The table lists the mean nearest-neighbour distance and basal-plane product of resistivity and mean free path of 16 crystals that contain boron. The values were calculated with r2SCAN in the unnamed code.

```
crystal            mean nearest-neighbour distance (Å)  basal-plane product of resistivity and mean free path (×10⁻¹⁶ Ω m²)
Y2B (R-3m)                                        2.59                                                                 15.6
WMoSiB (P3m1)                                     2.33                                                                 10.5
LaCo2B2 (I4/mmm)                                  2.19                                                                 16.4
WMoB (P3m1)                                       2.16                                                                 12.3
V2B (CdI2 type)                                   2.10                                                                  7.4
NbB2 (I4_1/amd)                                   2.00                                                                  6.1
TaB2 (I4_1/amd)                                   1.99                                                                  5.8
MoB2 (I4_1/amd)                                   1.98                                                                  5.5
LaPt2B2C (I4/mmm)                                 1.96                                                                 14.1
LaRh2B2C (I4/mmm)                                 1.95                                                                 12.6
WB2 (R-3m)                                        1.93                                                                  9.5
MoB2 (R-3m)                                       1.93                                                                 10.6
ReB2 (R-3m)                                       1.91                                                                  8.6
LaNi2B2C (I4/mmm)                                 1.90                                                                 10.3
YB2 (I4/mmm)                                      1.89                                                                 13.6
VB2 (R-3m)                                        1.87                                                                 45.6
```

The smallest basal-plane product of resistivity and mean free path is found for MoB2 (I4_1/amd), with 5.5 ×10⁻¹⁶ Ω m². The largest is found for VB2, with 45.6 ×10⁻¹⁶ Ω m². The mean nearest-neighbour distance does not follow the basal-plane product of resistivity and mean free path in any clear way here.